The following table gives elastic constant C33, bulk modulus and formation energy for 10 crystals that contain niobium. These are calculated values, obtained with MACE at the MACE-MPA-0 level.

| crystal | structure | C33 (GPa) | bulk modulus (GPa) | formation energy (eV/atom) |
|---|---|---|---|---|
| NbW3C4 | P4/mmm | 352 | 307 | 0.04 |
| NbSi4C5 | R3m | 365 | 195 | -0.13 |
| Nb3Ga2Fe3C2 | P-4m2 | 326 | 192 | -0.14 |
| NbAlRu2 | P4/mmm | 438 | 262 | -0.57 |
| TiTa3Nb4C4 | P3m1 | 415 | 241 | -0.58 |
| HfTa4NbC2N4 | P3m1 | 570 | 312 | -0.81 |
| Ti2Nb3N5 | R-3m | 338 | 293 | -1.30 |
| HfTi3Nb2N6 | P3m1 | 395 | 277 | -1.51 |
| Li2NbAsO6 | R3 | 100 | 74 | -2.12 |
| Sr2NbGaO6 | P4/mmm | 218 | 147 | -2.77 |

There is a general tendency for the elastic constant C33 to be higher where the bulk modulus is higher. Compare NbW3C4 with NbAlRu2: bulk modulus 307 GPa against 262 GPa, elastic constant C33 352 GPa against 438 GPa. Here the higher bulk modulus comes with a lower elastic constant C33, contrary to the tendency. Whether each of these crystals can actually be prepared is not shown by such calculations, and some of them are purely hypothetical.